The following 10 point defects in crystals that contain bismuth were calculated with PBEsol. The program was the unnamed code. The table shows their change in volume per atom and distance to the site's neighbours.

```
crystal,crystal structure,defect,change in volume (%),mean distance to neighbours (Å)
Sr2ZnBiP,P2_1/m,"Sn-doped, cell of 30 atoms",-0.2,2.63
GaIn3BiAs3,Amm2,"S-doped, cell of 32 atoms",0.5,2.67
GaInBiAs,R3m,"Zn-doped, cell of 28 atoms",-2.0,2.55
Bi,R-3m,"Ta-doped, cell of 32 atoms",-5.3,3.02
Bi2Se,P-3m1,"Te-doped, cell of 36 atoms",0.9,3.21
AgMo2BiO8,I-4,"W-doped, cell of 24 atoms",0.2,1.80
AlIn3BiAs3,Amm2,"Se-doped, cell of 32 atoms",-1.2,2.69
La6Bi3SbAs2,C2/m,"P-doped, cell of 36 atoms",-1.4,3.10
YScPt2Bi2,P-4m2,"Sb-doped, cell of 24 atoms",-0.7,2.73
BaAgBi,P6_3/mmc,"K-doped, cell of 24 atoms",0.5,3.67
```

The distance to the site's neighbours reaches its maximum for K-doped BaAgBi and its minimum for W-doped AgMo2BiO8. The two values are 3.67 Å and 1.80 Å. Here the change in volume per atom does not follow the distance to the site's neighbours in any clear way.